Each row is one of 7 elemental crystals, and the columns give its volume per atom and density as calculated with PBE+D3(BJ) using GPAW.

| crystal | structure | volume per atom (Å³) | density (g/cm³) |
|---|---|---|---|
| Ir | fcc | 14.1 | 22.64 |
| Li | bcc | 18.4 | 0.62 |
| Ge | diamond | 23.3 | 5.18 |
| Al | fcc | 15.8 | 2.83 |
| C | P4/mmm | 13.5 | 1.48 |
| Te | P3_121 | 32.0 | 6.63 |
| Ti | bcc | 16.2 | 4.90 |

Compare the volume per atom and density columns: no clear pattern links them. Mean atomic mass divided by volume per atom gives the density. Taking u and Å³ as units, the ratio times 1.6605 is the density in g/cm³.